Crystals of space group Cmme: mean nearest-neighbour distance and formation energy

We calculated the mean nearest-neighbour distance and formation energy of 6 crystals of space group Cmme with LDA, using Quantum ESPRESSO 7.5, and collect the values below.

```
crystal  mean nearest-neighbour distance (Å)  formation energy (eV/atom)
InCuO                                 1.9674                       -0.57
InAuO                                 2.0986                       -0.37
TiMo                                  2.6235                       -0.04
AlW                                   2.6511                        0.09
CuW                                   2.4911                        0.23
AgW                                   2.6876                        0.31
```

The mean nearest-neighbour distance is largest for AgW at 2.6876 Å and smallest for InCuO at 1.9674 Å. As the formation energy grows, the mean nearest-neighbour distance tends to grow with it, though not in every case. CuW and TiMo go against this tendency. CuW has the higher formation energy (0.23 eV/atom against -0.04 eV/atom), yet its mean nearest-neighbour distance, 2.4911 Å, is smaller than that of TiMo, 2.6235 Å.